Each of the 6 crystals of space group Pnma below is given with its formation energy, density and mean nearest-neighbour distance. These were calculated with r2SCAN+SOC in the unnamed plane-wave code.

```
crystal	formation energy (eV/atom)	density (g/cm³)	mean nearest-neighbour distance (Å)
BaPb2	-0.66	8.0	3.2750
BaCaPb4	-0.55	8.2	3.2181
ThSi	-0.74	8.9	2.8406
Al2Ru	-0.67	6.2	2.5596
PdGe	-0.42	9.2	2.4942
IrGe	-0.31	14.1	2.4800
```

A higher density goes with a higher formation energy in most cases here. One exception is ThSi against BaPb2. ThSi has the higher density (8.9 g/cm³ against 8.0 g/cm³), but its formation energy is lower: -0.74 eV/atom against -0.66 eV/atom. Of these crystals, IrGe has the highest formation energy, at -0.31 eV/atom. ThSi has the lowest formation energy, at -0.74 eV/atom.